Computed surface energy relative to the bulk and H2 and electron affinity for films with (001) faces that contain silicon

This brief records the surface energy relative to the bulk and H2 and electron affinity calculated for 7 films with (001) faces that contain silicon. All values came from PBE calculations run in VASP.

| crystal | crystal structure | film | surface energy against bulk and H2 (J/m²) | electron affinity (eV) |
|---|---|---|---|---|
| SiGe2(001) | Cmcm | 9.9 Å, H-capped | 0.21 | 3.94 |
| Si(001) | diamond | 12.2 Å, H-capped | 0.47 | 3.87 |
| SiGe(001) | Pmma | 22.4 Å, H-capped | 0.63 | 3.83 |
| Si3Ge(001) | C2/m | 20.0 Å, H-capped | 0.47 | 3.82 |
| SiGe4(001) | C2/m | 16.5 Å, H-capped | 0.49 | 3.78 |
| SiGe2Sn(001) | C2/m | 7.1 Å, H-capped | 0.47 | 3.75 |
| Si2Ge(001) | C2/m | 4.5 Å, H-capped | 0.30 | 3.31 |

Of all entries, SiGe2(001) gave the largest electron affinity (3.94 eV) and Si2Ge(001) the smallest (3.31 eV). Across the entries, the surface energy relative to the bulk and H2 and the electron affinity varied without a clear pattern between them.